### Computed minimum optical phonon frequency and elastic constant C11 of crystals that contain boron

The values of minimum optical phonon frequency and elastic constant C11 in the table come from PBEsol calculations in GPAW on 16 crystals that contain boron. We derive the mean atomic mass from the formula, not from the calculations.

```
crystal,min. optical phonon at Γ (cm⁻¹),mean atomic mass (u),C11 (GPa)
VBS4 (I-4),66.97,32,33.46
B2Te5 (I4/m),84.66,94,59.93
Al2BSbAs2 (I-4m2),57.03,56,135.62
In2BP3 (I-4m2),52.46,56,142.57
Al2BAsP2 (I-4m2),91.42,34,175.69
B3BiSbAs (P3m1),69.74,73,226.48
LaRh3B (Pm-3m),94.08,92,318.05
AlBAsN (R3m),151.27,32,337.22
YB2 (P6/mmm),357.97,37,386.75
BaB6 (Pm-3m),186.07,29,396.03
Ta2B (CdI2 type),127.58,124,418.20
BSbO4 (I4_1/amd),133.44,33,429.33
B2PN (R3m),288.95,17,442.91
YB6 (Pm-3m),105.51,22,472.06
CrB2 (P6/mmm),422.67,25,607.55
WB2 (P6/mmm),218.85,68,627.70
```

Crystals with a higher elastic constant C11 mostly have a higher minimum optical phonon frequency as well. YB6 and YB2 run against this tendency: YB6 has the higher elastic constant C11 of the two (472.06 GPa against 386.75 GPa), yet its minimum optical phonon frequency, 105.51 cm⁻¹, is lower than that of YB2, 357.97 cm⁻¹.